The table below lists the minimum direct gap and ionisation energy of 7 films that contain sulfur, calculated with rev-vdW-DF2 in VASP 6.6.1. Structural relaxation was carried out beforehand with a different method, PBE.

```
crystal         crystal structure                   film  minimum direct gap (eV)  ionisation energy (eV)
YPbPS(110)                 P4/mmm                  5.8 Å                     0.56                     3.4
In2CS(11-20)                  R3m                  7.7 Å                     0.62                     5.1
SnS(110)                     Pnma                  7.6 Å                     1.10                     5.3
CdPbSeS(11-20)                R3m                 10.6 Å                     1.80                     5.4
Cd3SeS2(11-20)               P3m1                  4.3 Å                     1.91                     6.1
Zn2SeS(11-20)                 R3m                  5.9 Å                     2.01                     6.0
Si5S2O8(001)                    –  9 Å, S at the surface                     2.75                     7.2
```

With a minimum direct gap of 2.75 eV, Si5S2O8(001) stands at the top of the set. YPbPS(110) stands at the bottom, with 0.56 eV. On the whole, a larger minimum direct gap is accompanied by a higher ionisation energy. One departure from the trend concerns Zn2SeS(11-20) and Cd3SeS2(11-20). With 2.01 eV against 1.91 eV, Zn2SeS(11-20) has the larger minimum direct gap, but its ionisation energy (6.0 eV) is lower than that of Cd3SeS2(11-20) (6.1 eV).